## A computational survey of formation energy, minimum direct gap and volume per atom in crystals that contain aluminium

This table collects PBE results for the formation energy, minimum direct gap and volume per atom of 6 crystals that contain aluminium. I performed the calculations with SIESTA.

\begin{tabular}{lrrrr}
\hline
crystal & structure & formation energy (eV/atom) & minimum direct gap (eV) & volume per atom (Å³) \\
\hline
Al2InAsP2 & Imm2 & -0.4691 & 1.3 & 23.73 \\
Al2GaIn2P5 & C2 & -0.4289 & 1.7 & 23.24 \\
Al3Ga2In2P7 & I-4m2 & -0.4441 & 1.6 & 22.71 \\
ScAl3N4 & P3m1 & -1.5805 & 3.1 & 11.64 \\
Ga3AlN4 & P-43m & -0.8190 & 2.2 & 11.58 \\
ScAl3N4 & Pm-3m & -1.4399 & 2.1 & 9.43 \\
\hline
\end{tabular}

Across the table, the minimum direct gap and the formation energy broadly move in opposite directions. Compare Al2GaIn2P5 and Al2InAsP2. The minimum direct gap of Al2GaIn2P5 is larger (1.7 eV against 1.3 eV), but its formation energy is higher (-0.4289 eV/atom against -0.4691 eV/atom), contrary to the tendency. Among the crystals, 3 contain indium. Their mean minimum direct gap is 1.5 eV, compared with 2.5 eV for the others. In terms of minimum direct gap, ScAl3N4 (P3m1) (3.1 eV) and Al2InAsP2 (1.3 eV) mark the two ends of the set.